Calculated effective electron mass, lattice parameter c and formation energy: crystals of space group Cmc2_1 that contain oxygen

Calculated effective electron mass, lattice parameter c and formation energy of 6 crystals of space group Cmc2_1 that contain oxygen are given below. Method: PBE. Program: unnamed code.

```
crystal  electron mass (mₑ)  c (Å)  formation energy (eV/atom)
NbAlO4                2.523  5.063                     -2.6187
ScTaO4                2.285  5.259                     -3.0641
Cu2SiO3               0.733  5.189                     -1.4392
Li2GeO3               0.533  4.931                     -1.9680
Ti2N2O                0.941  5.463                     -1.8275
TaVO4                 1.537  5.022                     -2.4153
```

As a tendency, formation energy is lower in crystals whose effective electron mass is larger. NbAlO4 and ScTaO4 depart from this. The effective electron mass of NbAlO4 is larger (2.523 mₑ against 2.285 mₑ), but its formation energy is higher (-2.6187 eV/atom against -3.0641 eV/atom). The highest formation energy belongs to Cu2SiO3, at -1.4392 eV/atom. The lowest belongs to ScTaO4, at -3.0641 eV/atom.